## Table of minimum direct gaps for crystals of space group P3m1 that contain nitrogen

The 9 crystals of space group P3m1 that contain nitrogen in the table come with their minimum direct gaps. These are PBE0@PBE results from GPAW. We did not relax the structures again here. They had already been relaxed with PBEsol. The column for mean atomic mass comes from the formula alone.

```
crystal   minimum direct gap (eV)  mean atomic mass (u)
Y2AlGaN4                     3.64                    41
InBN2                        2.50                    38
YGa4InN6                     2.54                    47
MgGeN2                       2.14                    31
YGa3N4                       3.43                    44
AlIn3N4                      1.81                    53
Ga5InN6                      2.61                    46
Y2GaBN4                      2.72                    39
LaAlInN3                     2.42                    54
```

In these crystals, minimum direct gap and mean atomic mass do not appear to be related in any clear way.